Table of calculated electron affinity, band gap and ionisation energy for films that contain tin

Calculations with VASP at the PBEsol level yielded the electron affinity, band gap and ionisation energy reported below for 13 films that contain tin.

```
crystal           crystal structure             film  electron affinity (eV)  band gap (eV)  ionisation energy (eV)
MgSnSb2(11-20)                  R3m            9.3 Å                     4.5           0.30                   4.806
Sn2Sb2Te4Se(010)                 Cm           12.2 Å                     4.1           0.31                   4.409
SnSeS(110)                     Imma           13.3 Å                     5.4           0.42                   5.815
Ge4SnTe5(010)                    Cm            8.4 Å                     4.1           0.47                   4.558
SnPb5Se6(010)                  C2/m           12.9 Å                     3.8           0.54                   4.360
CdSnTeSe(11-20)                 R3m            8.5 Å                     3.9           0.62                   4.517
HfSnS4(010)                      Pc           12.6 Å                     5.4           0.70                   6.123
SiGe2Sn3(11-20)                P3m1  6.4 Å, H-capped                     3.7           1.03                   4.708
Si3Sn(11-20)                    R3m  6.1 Å, H-capped                     3.4           1.37                   4.789
Si5Sn(11-20)                   P3m1  5.9 Å, H-capped                     3.4           1.38                   4.808
CdSnP2(11-20)                  P3m1            4.1 Å                     4.0           1.53                   5.567
SiGeSn(100)                    Ima2  4.1 Å, H-capped                     3.1           1.77                   4.901
MgSnO3(0001)                    R-3           18.8 Å                     3.3           2.84                   6.151
```

The band gap tends to decrease as the electron affinity increases, so that crystals whose electron affinity is larger mostly show a smaller band gap. This trend does not hold for every pair, however. Of HfSnS4(010) and Sn2Sb2Te4Se(010), HfSnS4(010) has the larger electron affinity (5.4 eV against 4.1 eV), yet its band gap (0.70 eV) is larger than that of Sn2Sb2Te4Se(010) (0.31 eV). Averaged over the 4 crystals that contain silicon, the electron affinity is 3.4 eV, compared with 4.3 eV for the others.